All the values in the table below come from calculations, not measurements: MACE-MPA-0+D3(BJ) in MACE 0.3.16 was used to work out the layer spacing, energy above the bulk and mean nearest-neighbour distance of 10 sheets that contain sulfur.

| crystal | form | layer spacing (Å) | energy above the bulk (J/m²) | mean nearest-neighbour distance (Å) |
|---|---|---|---|---|
| Bi4Se3S3 | 2 layers | 9.38 | 0.337 | 2.8158 |
| In2SeS | 4 layers | 8.47 | 0.280 | 2.5999 |
| InS | 4 layers | 8.32 | 0.333 | 2.5337 |
| Ga2SeS | 4 layers | 8.00 | 0.372 | 2.4066 |
| Al2SeS | 4 layers | 7.99 | 0.161 | 2.3811 |
| W2Se3S | 2 layers | 6.48 | 0.519 | 2.4811 |
| ZrSeS | 4 layers | 5.94 | 0.450 | 2.6038 |
| GeSnSe2S2 | 2 layers | 5.89 | 0.411 | 2.5159 |
| ZrPtSe2S2 | 4 layers | 5.80 | 0.593 | 2.4845 |
| Ti2Sn3S10 | 2 layers | 5.52 | 0.432 | 2.4865 |

Broadly speaking, where the energy above the bulk is higher, the layer spacing is smaller. Compared with Al2SeS, Bi4Se3S3 has the higher energy above the bulk (0.337 J/m² against 0.161 J/m²), yet its layer spacing of 9.38 Å is larger than the 7.99 Å of Al2SeS. Of the crystals in the table, ZrPtSe2S2 has the highest energy above the bulk, at 0.593 J/m², and Al2SeS has the lowest, at 0.161 J/m².